## A table of minimum direct gap and electron affinity for films with (11-20) faces

For 12 films with (11-20) faces, the table gives the minimum direct gap and electron affinity. These are calculated values, obtained with SCAN in VASP. Structure relaxation had been done separately, with PBE.

| crystal | crystal structure | film | minimum direct gap (eV) | electron affinity (eV) |
|---|---|---|---|---|
| AlN(11-20) | wurtzite | 9.4 Å | 3.445 | 2.6 |
| Mg4TeSe3(11-20) | R3m | 8.7 Å | 2.842 | 3.3 |
| MgCdSe2(11-20) | P3m1 | 8.6 Å | 2.442 | 3.9 |
| ScGaN2(11-20) | P3m1 | 10.2 Å | 2.161 | 2.4 |
| Mg2ZnCdO4(11-20) | P3m1 | 6.7 Å | 1.933 | 4.0 |
| CdHgTeSe(11-20) | R3m | 4.6 Å | 1.733 | 3.8 |
| Al2In3As4P(11-20) | R3m | 8.4 Å | 1.424 | 3.9 |
| ZnCdBrN(11-20) | R3m | 5.2 Å | 1.230 | 4.3 |
| GaInSbAs(11-20) | P3m1 | 8.7 Å | 1.100 | 4.0 |
| Ga2In3Sb2As3(11-20) | R3m | 8.8 Å | 0.894 | 4.1 |
| RhAgO2(11-20) | R-3m | 6.2 Å | 0.531 | 4.3 |
| Al2SbAs(11-20) | R3m | 6.3 Å | 0.290 | 5.0 |

The electron affinity is largest for Al2SbAs(11-20), with 5.0 eV, and smallest for ScGaN2(11-20), with 2.4 eV. On the whole, a larger electron affinity goes with a smaller minimum direct gap, but not in every case. Compare Mg4TeSe3(11-20) and ScGaN2(11-20). The electron affinity is larger for Mg4TeSe3(11-20) (3.3 eV against 2.4 eV), but the minimum direct gap of Mg4TeSe3(11-20) is larger (2.842 eV against 2.161 eV), contrary to the trend.